# Lattice parameter a and density for a set of crystals of space group I2_12_12_1

Calculated lattice parameter a and density are tabulated for 9 crystals of space group I2_12_12_1. Calculations were done with HSE06 in VASP 6.6.1.

```
crystal	a (Å)	density (g/cm³)
AlAuSeS	5.691	6.20
InAgTeSe	6.300	5.72
Ga3CuAsPTe2	5.759	5.39
CdSiSbAs	6.064	5.19
AlAgTeSe	6.125	5.11
CuBSeS	5.072	4.97
AlAgSeS	5.791	4.44
AlCuSeS	5.466	4.14
MgGeAsP	5.806	3.63
```

Knowing the density of a crystal here says little about its lattice parameter a. The 3 crystals that contain copper have a mean lattice parameter a of 5.432 Å, the others a mean of 5.963 Å. InAgTeSe has the largest lattice parameter a in the table, at 6.300 Å. CuBSeS has the smallest, at 5.072 Å.